### Summary of density of states near the Fermi level, maximum shift of a host atom and outward shift of the neighbours across point defects in crystals that contain aluminium

This table holds density of states near the Fermi level, maximum shift of a host atom and outward shift of the neighbours of 9 point defects in crystals that contain aluminium, each computed with r2SCAN using VASP.

```
crystal    crystal structure                                                       defect  DOS within 0.4 eV of the Fermi level (states/eV per atom)  max. shift of a host atom (Å)  mean outward shift of neighbours (Å)
NaAlSi                P4/nmm                          Al-on-Na antisite, cell of 24 atoms                                                       0.18                           0.10                                 −0.04
Ti4Nb3Al9             P4/mmm  Nb-on-Al antisite (next to 8 Al and 4 Ti), cell of 32 atoms                                                       0.57                           0.11                                  0.03
AlRu               CsCl type                                 Al vacancy, cell of 31 atoms                                                       0.81                           0.07                                 −0.07
La3Al11                 Immm                  Al vacancy (10-fold site), cell of 27 atoms                                                       0.34                           0.15                                 −0.05
HfAl2               P6_3/mmc                                 Hf vacancy, cell of 35 atoms                                                       0.32                           0.07                                  0.01
NbAl3                 I4/mmm                          Al-on-Nb antisite, cell of 36 atoms                                                       0.24                           0.03                                  0.01
Al4CuRu                 I422                          Ru-on-Cu antisite, cell of 24 atoms                                                       0.46                           0.09                                  0.00
Al5CuW2               P4/mmm                          Al-on-Cu antisite, cell of 32 atoms                                                       0.21                           0.06                                  0.02
Al7Cu                   C2/m            Cu-on-Al antisite (site 2 of 4), cell of 24 atoms                                                       0.37                           0.04                                 −0.03
```

The density of states near the Fermi level is highest for the Al vacancy in AlRu and lowest for the Al-on-Na antisite in NaAlSi, at 0.81 states/eV per atom and 0.18 states/eV per atom. In this set, the maximum shift of a host atom does not follow the density of states near the Fermi level in any clear way.